## Crystals of three elements compared by longitudinal speed of sound, volume per atom and elastic constant C33

The table below lists the longitudinal speed of sound, volume per atom and elastic constant C33 of 9 crystals of three elements, calculated with PET-OMAD-S in UPET.

| crystal | structure | longitudinal speed of sound (km/s) | volume per atom (Å³) | C33 (GPa) |
|---|---|---|---|---|
| Hf5CN4 | I4/m | 5.911 | 11.540 | 581.00 |
| HfVN2 | P-6m2 | 6.540 | 9.835 | 524.38 |
| Ni2HN | P-4m2 | 6.092 | 7.983 | 339.93 |
| Al3PN2 | P3m1 | 8.832 | 13.243 | 317.45 |
| CuAuSn2 | R3 | 3.435 | 20.441 | 150.84 |
| MgHfSb2 | R-3m | 3.484 | 24.777 | 81.36 |
| CaIn2Sn | P4/mmm | 3.399 | 25.093 | 67.69 |
| Li2MgBi | P4/mmm | 3.694 | 20.496 | 55.21 |
| Ba2PCl | R-3m | 3.485 | 34.190 | 37.43 |

At the top of the longitudinal speed of sound range sits Al3PN2 with 8.832 km/s. At the bottom is CaIn2Sn with 3.399 km/s. Where longitudinal speed of sound is higher, volume per atom is usually smaller. Against the tendency, Al3PN2 shows a higher longitudinal speed of sound than Ni2HN (8.832 km/s vs. 6.092 km/s), while its volume per atom is larger (13.243 Å³ vs. 7.983 Å³).